Cohesive energies for a set of crystals of space group R3m

For 8 crystals of space group R3m, the table shows the cohesive energies. These were obtained from PBEsol calculations in VASP 6.6.1. These calculations start from structures relaxed with HSE06. The mean atomic mass is not a result of the calculations. It follows from the formula.

| crystal | cohesive energy (eV/atom) | mean atomic mass (u) |
|---|---|---|
| AgCSN | 4.7 | 41.5 |
| ZnAlAsSe | 3.5 | 61.6 |
| AlCdAsS | 3.5 | 61.6 |
| AgTeCN | 4.4 | 65.4 |
| GaCdAsS | 3.2 | 72.3 |
| ZnAlSbSe | 3.2 | 73.3 |
| ZnInPTe | 3.1 | 84.7 |
| ZnInAsTe | 2.9 | 95.7 |

The cohesive energy is highest for AgCSN, with 4.7 eV/atom. It is lowest for ZnInAsTe, with 2.9 eV/atom. In most cases, a higher cohesive energy goes with a lower mean atomic mass.

The tendency fails for AgTeCN and ZnAlAsSe. Of the two, AgTeCN has the higher cohesive energy, with 4.4 eV/atom against 3.5 eV/atom. But the mean atomic mass of AgTeCN is higher: 65.4 u against 61.6 u. The mean cohesive energy is 3.2 eV/atom for the 4 crystals that contain zinc. It is 4.0 eV/atom for the remaining crystals.